Here are 10 point defects in crystals that contain oxygen with their gap between filled and empty levels and maximum atomic spin moment, calculated with r2SCAN+D3(BJ) using the unnamed code. Relaxation of the structures was done earlier, with PBE.

```
crystal    crystal structure                                      defect  gap between filled and empty levels (eV)  max. spin moment of an atom (μB)
Sr2TiSnO6               I4/m                Sr vacancy, cell of 29 atoms                                     0.000                               0.2
Y2Si2O7                 C2/m                Si vacancy, cell of 32 atoms                                     1.394                               0.9
VS2O8                     R3   O vacancy (site 3 of 8), cell of 32 atoms                                     0.641                               0.8
Mg2As2O7                C2/m                  Si-doped, cell of 33 atoms                                     0.566                               0.4
NbBiO4                  Pnna                   N-doped, cell of 48 atoms                                     1.276                               0.6
HfSiO4              I4_1/amd                Hf vacancy, cell of 35 atoms                                     0.000                               0.4
Si2GeO6                   C2                                     16.7% N                                     1.637                               0.6
La2O3                  P-3m1                   P-doped, cell of 30 atoms                                     0.000                               0.5
HfCdO3                    Cm  Hf vacancy (7-fold site), cell of 29 atoms                                     0.103                               0.5
Sc2TaNbO8                 P2           Cu interstitial, cell of 25 atoms                                     0.000                               0.2
```

Crystals with a larger maximum atomic spin moment mostly have a larger gap between filled and empty levels as well, though not in every case. Compare P-doped La2O3 with Si-doped Mg2As2O7. The maximum atomic spin moment of P-doped La2O3 is larger (0.5 μB against 0.4 μB), and still its gap between filled and empty levels of 0.000 eV is smaller than that of Si-doped Mg2As2O7, which is 0.566 eV. Averaged over the 3 crystals that contain silicon, the gap between filled and empty levels comes to 1.010 eV. For the rest it is 0.369 eV.